The following mean nearest-neighbour distance, effective electron mass and effective hole mass of 13 crystals that contain potassium were calculated with CP2K 2026.2 at the PBEsol level. Unlike the other columns, the mean atomic mass follows directly from the formula.

| crystal | mean nearest-neighbour distance (Å) | mean atomic mass (u) | electron mass (mₑ) | hole mass (mₑ) |
|---|---|---|---|---|
| KNaTe (P4/nmm) | 3.256 | 63.23 | 0.21 | 0.6 |
| K2TlBiCl6 (Fm-3m) | 2.985 | 70.43 | 0.26 | 0.2 |
| K4CdAsP (R3m) | 2.946 | 53.53 | 0.24 | 1.9 |
| CsK3H4 (Pm-3m) | 2.933 | 31.78 | 0.53 | 0.8 |
| KH (rock salt) | 2.811 | 20.05 | 0.53 | 1.2 |
| KLiSn4Cl10 (I422) | 2.772 | 54.71 | 0.54 | 1.2 |
| KYCd2Cl8 (Cm) | 2.602 | 53.04 | 0.51 | 3.9 |
| KYSO (P2/m) | 2.552 | 44.02 | 0.47 | 0.5 |
| KLaTiO4 (I4mm) | 2.108 | 41.41 | 0.68 | 2.1 |
| KLiNb2O6 (R32) | 2.076 | 32.78 | 0.48 | 2.0 |
| KLiTa2O6 (R32) | 2.069 | 50.39 | 0.48 | 2.0 |
| KLiTa2O6 (C2) | 2.037 | 50.39 | 1.84 | 1.5 |
| KNO3 (R3m) | 1.571 | 20.22 | 2.55 | 3.3 |

The mean nearest-neighbour distance ranges from 1.571 Å for KNO3 to 3.256 Å for KNaTe. Crystals with a larger effective electron mass mostly have a smaller mean nearest-neighbour distance, though not without exception. KLiSn4Cl10 and KLiTa2O6 (R32) go against this tendency: KLiSn4Cl10 has the larger effective electron mass (0.54 mₑ against 0.48 mₑ), yet its mean nearest-neighbour distance is larger (2.772 Å against 2.069 Å).